Point defects in crystals that contain antimony: distance to the site's neighbours and density of states near the Fermi level

The table below holds the distance to the site's neighbours and density of states near the Fermi level for 12 point defects in crystals that contain antimony. All values are computed with PBEsol in VASP.

```
crystal     crystal structure                                             defect  mean distance to neighbours (Å)  DOS within 0.4 eV of the Fermi level (states/eV per atom)
In2SbP                   P3m1                         Cd-doped, cell of 36 atoms                           2.6570                                                      0.107
In4Sb2AsP                  Cm    12.5% Si, +3% biaxial strain in the (001) plane                           2.5949                                                      0.126
AlBSb2                    R3m                         Ge-doped, cell of 28 atoms                           2.7486                                                      0.141
Ga2InSbAs2               P3m1                                             25% Cd                           2.7377                                                      0.158
Mg4AlSb                  R-3m                         Li-doped, cell of 24 atoms                           3.0726                                                      0.240
In2SbN                  P-4m2                         As-doped, cell of 32 atoms                           2.7028                                                      0.403
NiCuSb2                 P-3m1                                           16.7% Al                           2.7122                                                      0.414
SrMgCuSb2                P3m1                         Ge-doped, cell of 30 atoms                           2.5847                                                      0.478
TiSb2                  I4/mcm                         Mg-doped, cell of 24 atoms                           2.9837                                                      0.481
SrPtSb                  P-6m2  25% Sn, +0.75% biaxial strain in the (0001) plane                           2.6212                                                      0.501
Zr2CuSb3                P-4m2                         As-doped, cell of 24 atoms                           2.7735                                                      0.566
InFe2Sb                 P-6m2                                            16.7% P                           2.5873                                                      0.816
```

The density of states near the Fermi level ranges from 0.107 states/eV per atom for Cd-doped In2SbP up to 0.816 states/eV per atom for InFe2Sb with 16.7% P. The distance to the site's neighbours and the density of states near the Fermi level do not follow each other in any clear way here.